For this exercise I calculated the mean nearest-neighbour distance and lattice parameter c of 7 crystals of space group Cmcm that contain molybdenum with r2SCAN, running VASP 6.6.1, and collected the results in the table below.

```
crystal  mean nearest-neighbour distance (Å)   c (Å)
MoSi2                                  2.580  4.1007
MoB                                    2.083  3.0853
GaMo                                   2.587  4.3770
Pd3Mo2                                 2.733  4.4389
AlMoB                                  2.156  3.0989
MoP                                    2.394  4.2006
MoC                                    2.133  2.9903
```

A larger lattice parameter c tends to come with a larger mean nearest-neighbour distance here, although the pattern is not strict. Compare MoB with MoC: with lattice parameter c values of 3.0853 Å and 2.9903 Å, the lattice parameter c of MoB is larger. Its mean nearest-neighbour distance, however, is smaller, at 2.083 Å against 2.133 Å.